Calculations with PBE in GPAW 26.7.0 give the mean nearest-neighbour distance, surface energy and work function for the 14 films with (111) faces in the table below.

| crystal | crystal structure | film | mean nearest-neighbour distance (Å) | surface energy (J/m²) | work function (eV) |
|---|---|---|---|---|---|
| Sr3Ca(111) | Cu3Au type | 13.6 Å | 4.0614 | 0.35 | 2.7 |
| Zr(111) | fcc | 7.7 Å | 3.1022 | 1.54 | 4.3 |
| CdAu3(111) | Cu3Au type | 9.7 Å | 2.9589 | 0.63 | 4.9 |
| Ag(111) | fcc | 7.2 Å | 2.9115 | 0.78 | 4.5 |
| AgSn2(111) | fluorite | 7.9 Å | 2.8878 | 0.37 | 4.0 |
| Al(111) | fcc | 7.0 Å | 2.8530 | 0.80 | 3.9 |
| Pt(111) | fcc | 4.6 Å | 2.8049 | 1.53 | 5.6 |
| ScPt3(111) | Cu3Au type | 9.2 Å | 2.7835 | 1.77 | 4.8 |
| Al3Ni(111) | Cu3Au type | 6.7 Å | 2.6375 | 0.70 | 4.2 |
| Nb(111) | bcc | 4.8 Å | 2.5774 | 2.39 | 3.7 |
| Ta(111) | bcc | 3.8 Å | 2.5713 | 2.64 | 4.0 |
| Co(111) | fcc | 18.3 Å | 2.4668 | 2.09 | 5.0 |
| Fe(111) | bcc | 7.4 Å | 2.3964 | 2.74 | 3.9 |
| NiSi2(111) | fluorite | 12.6 Å | 2.3409 | 0.99 | 4.5 |

Of all the crystals in the table, Pt(111) has the largest work function, 5.6 eV, and Sr3Ca(111) the smallest, 2.7 eV. Knowing the work function of a crystal in this table tells us little about its mean nearest-neighbour distance.